### Volume per atom and density in a set of crystals of space group Pm

Using Quantum ESPRESSO 7.5 with PBE, we calculated the volume per atom and density for 13 crystals of space group Pm. The table shows what came out.

```
crystal     volume per atom (Å³)  density (g/cm³)
RbNaH2O2                   17.23              2.3
YAl2InN4                   13.46              4.8
CoNi3Si4                   12.10              6.0
CoNiRu6Si4                 12.73              9.1
BaTiO3                     13.41              5.8
MgPd3N3F3                  13.68              5.4
Ta4NbWCN5                  11.52             13.0
CsNaH2O2                   19.84              2.6
NiPdRu6Si4                 13.15              9.3
MgZnSeS                    23.32              3.6
AlCu4Ag                    13.40              8.0
Ti2PdPtSi4                 14.95              7.1
Zn5Cd3O8                   13.89              5.9
```

- Of the crystals in the table, MgZnSeS has the largest volume per atom, at 23.32 Å³, and Ta4NbWCN5 has the smallest volume per atom, at 11.52 Å³.
- The density and the volume per atom mostly move in opposite directions here.
- Ti2PdPtSi4 and YAl2InN4 go against this. Although Ti2PdPtSi4 has the higher density of the two, 7.1 g/cm³ against 4.8 g/cm³, its volume per atom is larger, 14.95 Å³ against 13.46 Å³.
- The comparison between Ti2PdPtSi4 and YAl2InN4 is settled by atomic mass. With a mean of 63.70 u against 39.21 u, the atoms of Ti2PdPtSi4 are heavy enough that, even with the larger volume per atom, its density ends up higher, since density is the mean atomic mass divided by the volume per atom.
- Likewise, NiPdRu6Si4 has a higher density than CoNi3Si4 (9.3 g/cm³ and 6.0 g/cm³, respectively), while its volume per atom is larger (13.15 Å³ against 12.10 Å³).
- It may seem odd that NiPdRu6Si4 is denser than CoNi3Si4 while taking up more room per atom. The explanation is the mean atomic mass, which is 73.66 u for NiPdRu6Si4 and 43.42 u for CoNi3Si4. Because density is this mass divided by the volume per atom, the heavier atoms decide the comparison.